Calculated volume per atom, elastic constant C44 and formation energy of crystals of space group P4mm

Calculations with PET-OMat-S, run in UPET, provide the volume per atom, elastic constant C44 and formation energy of the 17 crystals of space group P4mm listed below.

```
crystal,volume per atom (Å³),C44 (GPa),formation energy (eV/atom)
Hf2Ge2PI,20.08,54,-0.53
TiNb2Cu6Pt,13.99,92,-0.07
Co2NiPtSi2Ge2,13.10,87,-0.29
AlCoCu2,11.91,104,-0.15
Mn3Rh3Sn2,15.50,80,-0.14
AlGaNiRu,13.02,89,-0.52
Ga2Fe3Co3C,11.14,97,-0.11
Fe2Co3Pd3,12.89,104,-0.03
Hf2Sn2PI,22.62,24,-0.28
CrAlInCu,15.40,61,0.07
Al3FeNi3Cu,11.72,119,-0.43
Hf2Si2PI,19.46,50,-0.59
Ti2Ta2NiIr5,15.32,69,-0.54
TaAlCoCu,13.45,118,-0.26
Cr3CoNiPd,12.58,97,0.23
Co2NiCu4Pt,12.03,102,0.03
Mn2Cu2SbAs,15.01,44,-0.04
```

As a rule, those crystals whose elastic constant C44 is higher have a volume per atom that is smaller. Not every crystal fits. TaAlCoCu has a higher elastic constant C44 than Ga2Fe3Co3C (118 GPa against 97 GPa), but a larger volume per atom (13.45 Å³ against 11.14 Å³).

The same irregularity appears in the comparison of Mn3Rh3Sn2 with Mn2Cu2SbAs, where Mn3Rh3Sn2 combines the higher elastic constant C44 (80 GPa, against 44 GPa) with a volume per atom that is larger (15.50 Å³, against 15.01 Å³). Along the series Hf2Si2PI 50 GPa, Hf2Ge2PI 54 GPa, Hf2Sn2PI 24 GPa, which differ only in one element from the same group, the elastic constant C44 rises at some steps and falls at others. Averaged over the 3 crystals that contain phosphorus, the elastic constant C44 is 43 GPa. For the remaining crystals the average is 90 GPa. Of all the entries, Al3FeNi3Cu shows the highest elastic constant C44 (119 GPa) and Hf2Sn2PI the lowest (24 GPa).